For 10 crystals of three elements, we calculated the maximum zone-centre phonon frequency without LO shift and band gap using PBEsol as implemented in Quantum ESPRESSO, and the results are collected here. We list the mean atomic mass for reference. It follows from the formula.

| crystal | max. phonon at Γ, no LO shift (cm⁻¹) | band gap (eV) | mean atomic mass (u) |
|---|---|---|---|
| Li3PO4 (I4/mmm) | 976.45 | 2.59 | 14.47 |
| Li2MoO4 (spinel) | 897.20 | 3.95 | 24.83 |
| NbTlO4 (Cmmm) | 737.03 | 1.37 | 60.21 |
| Sc2GaN3 (I4/mmm) | 643.97 | 0.34 | 33.61 |
| InB3P4 (P-43m) | 643.49 | 0.00 | 33.89 |
| ZnPbO2 (P4/nmm) | 549.45 | 0.32 | 76.14 |
| Mg3CdF8 (C2/m) | 498.13 | 5.17 | 28.11 |
| Si2GeSn (Pmm2) | 447.23 | 0.00 | 61.88 |
| Ca3SnO (Pm-3m) | 296.10 | 0.00 | 50.99 |
| YTlSe2 (R-3m) | 197.72 | 0.94 | 112.81 |

Li3PO4 shows the highest maximum zone-centre phonon frequency without LO shift in the table, at 976.45 cm⁻¹, while YTlSe2 shows the lowest, at 197.72 cm⁻¹. As a general tendency, the mean atomic mass is lower in crystals whose maximum zone-centre phonon frequency without LO shift is higher. NbTlO4 and Mg3CdF8 go against this trend: NbTlO4 has the higher maximum zone-centre phonon frequency without LO shift of the two (737.03 cm⁻¹ against 498.13 cm⁻¹), yet its mean atomic mass is higher (60.21 u against 28.11 u).